Calculated gap between filled and empty levels and change in volume per atom of selenium-doped crystals that contain sulfur

Calculations with PBEsol in VASP give the gap between filled and empty levels and change in volume per atom of the 8 selenium-doped crystals that contain sulfur collected in the table.

| crystal | crystal structure | defect | gap between filled and empty levels (eV) | change in volume (%) |
|---|---|---|---|---|
| CuCSN | P6_3mc | Se-doped, cell of 32 atoms | 0.00 | 1.838 |
| ZnS | zinc blende | Se-doped, cell of 32 atoms | 2.02 | 0.929 |
| AlAgS2 | I-42d | Se-doped, cell of 32 atoms | 1.78 | 0.926 |
| MgIn2S4 | I4_1/amd | Se-doped, cell of 28 atoms | 1.55 | 0.921 |
| PbSnS2 | R-3m | Se-doped, cell of 28 atoms | 0.08 | 0.885 |
| BaS2 | C2/c | Se-doped, cell of 24 atoms | 1.32 | 0.838 |
| CsRbSCl6 | F-43m | Se-doped, cell of 36 atoms | 2.20 | 0.809 |
| CdS | wurtzite | Se-doped, cell of 36 atoms | 1.04 | 0.748 |

In this table, change in volume per atom and gap between filled and empty levels show no clear relation to each other. The largest gap between filled and empty levels in the table belongs to Se-doped CsRbSCl6, at 2.20 eV, and the smallest to Se-doped CuCSN, at 0.00 eV.